We calculated the volume per atom and Young's modulus of 11 crystals that contain magnesium with WC, using SIESTA, and collected the results in this table. The mean atomic mass is taken from the formula rather than from the calculations.

| crystal | structure | volume per atom (Å³) | Young's modulus (GPa) | mean atomic mass (u) |
|---|---|---|---|---|
| MgHgPb2As4 | I-4 | 30.072 | 43 | 117.4 |
| MgHgSn2As4 | I-4 | 28.483 | 55 | 95.3 |
| MgZn2CdSe4 | P-42m | 25.350 | 53 | 72.9 |
| MgZnSe2 | Pmn2_1 | 24.813 | 49 | 61.9 |
| CaMg2As2 | P-3m1 | 23.221 | 92 | 47.7 |
| Mg8Si3Ge | Pm-3m | 21.495 | 113 | 29.3 |
| Mg3Pb2As2O2 | I4/mmm | 18.644 | 105 | 74.4 |
| Mg3Sn2As2O2 | I4/mmm | 18.018 | 95 | 54.7 |
| MgAl3 | Cmmm | 17.691 | 90 | 26.3 |
| MgZn2CdO4 | I-42m | 12.916 | 85 | 41.4 |
| Mg3ZnO4 | Cmmm | 9.555 | 273 | 25.3 |

Mg3ZnO4 comes out on top for Young's modulus with 273 GPa, while MgHgPb2As4 sits at the bottom with 43 GPa. There is a general tendency here: the volume per atom is mostly smaller where the Young's modulus is higher. Mg8Si3Ge and MgZn2CdO4 go against the trend. With 113 GPa against 85 GPa, Mg8Si3Ge has the higher Young's modulus, yet its volume per atom of 21.495 Å³ is larger than the 12.916 Å³ of MgZn2CdO4.